For this table we took 12 crystals that contain titanium and ran PBEsol calculations in VASP to get their Debye temperature, electronic permittivity and shear modulus.

| crystal | structure | elastic Debye temperature (K) | electronic relative permittivity | shear modulus (GPa) |
|---|---|---|---|---|
| CsTiTlF6 | P3m1 | 156 | 2.733 | 8.0 |
| TiSiGeSnO8 | P1 | 245 | 2.783 | 11.6 |
| Ti2SnPbO6 | I4mm | 347 | 6.925 | 40.1 |
| Sc2TiSnO7 | Cm | 454 | 4.212 | 42.8 |
| TiZnN2 | I-42d | 502 | 8.168 | 57.9 |
| ZrTiSi2N4O2 | P1 | 528 | 4.811 | 48.7 |
| Ba2ZrTiO6 | P4/mmm | 571 | 5.702 | 106.3 |
| TiO2 | C2/m | 609 | 6.121 | 64.1 |
| Mg4TiSnO8 | F-43m | 632 | 3.756 | 75.9 |
| BaCaTi2O6 | Fm-3m | 684 | 6.564 | 114.9 |
| TiSiO4 | I-4m2 | 762 | 5.022 | 94.0 |
| Ca2TiSiO6 | P4/mmm | 864 | 5.107 | 132.0 |

We saw Debye temperature follow shear modulus in the main, so that a higher shear modulus usually went with a higher Debye temperature. Ba2ZrTiO6 and Mg4TiSnO8 were among the cases that broke the trend. With 106.3 GPa, Ba2ZrTiO6 had a shear modulus that was higher than the 75.9 GPa of Mg4TiSnO8, and still its Debye temperature of 571 K was lower than the 632 K of Mg4TiSnO8. We grouped together the 4 crystals that contain tin. Their shear modulus averaged 42.6 GPa, while the other crystals averaged 78.2 GPa.